Computed data for films with (110) faces: minimum direct gap, electron affinity and ionisation energy

The table lists the calculated minimum direct gap, electron affinity and ionisation energy of 12 films with (110) faces, obtained with HSE06+D3(BJ) in VASP 6.6.1. The calculations use structures previously relaxed with PBEsol.

| crystal | crystal structure | film | minimum direct gap (eV) | electron affinity (eV) | ionisation energy (eV) |
|---|---|---|---|---|---|
| InSb(110) | zinc blende | 11.5 Å | 1.3 | 3.704 | 4.9 |
| SrTe(110) | rock salt | 4.7 Å | 3.0 | 2.131 | 5.1 |
| InAs(110) | zinc blende | 10.8 Å | 1.3 | 3.909 | 5.2 |
| CdGeAs2(110) | I-42d | 8.4 Å | 1.4 | 4.199 | 5.3 |
| SnC(110) | zinc blende | 3.6 Å, H-capped | 4.2 | 1.565 | 5.5 |
| CuI(110) | zinc blende | 8.4 Å | 3.1 | 2.482 | 5.6 |
| AlSb(110) | zinc blende | 4.4 Å | 2.2 | 3.569 | 5.6 |
| SiC(110) | zinc blende | 6.2 Å, H-capped | 3.4 | 2.378 | 5.8 |
| GaCuSe2(110) | I-42d | 7.9 Å | 2.2 | 3.648 | 5.8 |
| Zn5Se2S3(110) | – | 10 Å, Se at the surface | 3.3 | 3.064 | 6.3 |
| ZnS(110) | zinc blende | 3.8 Å | 4.0 | 2.771 | 6.8 |
| LiCl(110) | rock salt | 14.3 Å | 6.4 | 1.279 | 7.7 |

Crystals with a larger electron affinity tend to have a smaller minimum direct gap. One exception is ZnS(110), whose electron affinity (2.771 eV) is larger than that of SrTe(110) (2.131 eV) while its minimum direct gap (4.0 eV) is larger than that of SrTe(110) (3.0 eV).